Calculated density, volume per atom and formation energy of crystals of space group P-6m2

This page collects calculated density, volume per atom and formation energy for 11 crystals of space group P-6m2. The calculations were carried out in VASP at the LDA level. Unlike the other columns, the mean atomic mass follows directly from the formula.

```
crystal,density (g/cm³),volume per atom (Å³),mean atomic mass (u),formation energy (eV/atom)
WBiI,11.918,24.14,173.24,0.4899
Pt3Ru3W2,18.357,14.20,157.02,-0.1989
Pd3Ir,15.020,14.14,127.87,0.0767
Eu4InAg3As4,8.424,22.11,112.16,-0.7592
AlGaIn2Se6,5.593,23.76,80.02,-0.4598
ScTi6W,6.512,16.45,64.50,0.1032
TiCo6Si2Ge4,8.076,11.83,57.55,-0.5189
Y2GaP3,4.662,20.21,56.74,-0.9129
TiNbC2,5.564,12.30,41.20,-0.5080
MgCuO2,4.770,10.43,29.96,-1.9005
AlBN2,2.290,11.93,16.45,-0.6480
```

In general, the density is higher where the mean atomic mass is higher. This does not hold for every pair. AlGaIn2Se6 has a higher mean atomic mass than TiCo6Si2Ge4 (80.02 u against 57.55 u), but a lower density (5.593 g/cm³ against 8.076 g/cm³).

The lower density of AlGaIn2Se6 compared with TiCo6Si2Ge4 comes from the room its atoms take up: 23.76 Å³ per atom, against 11.83 Å³. Its atoms are heavier, but density is the mean atomic mass over the volume per atom, and here the difference in volume dominates. A mean density of 12.262 g/cm³ is found for the 3 crystals that contain tungsten, compared with 6.800 g/cm³ for the rest. The highest density in the table is found for Pt3Ru3W2 (18.357 g/cm³), the lowest for AlBN2 (2.290 g/cm³).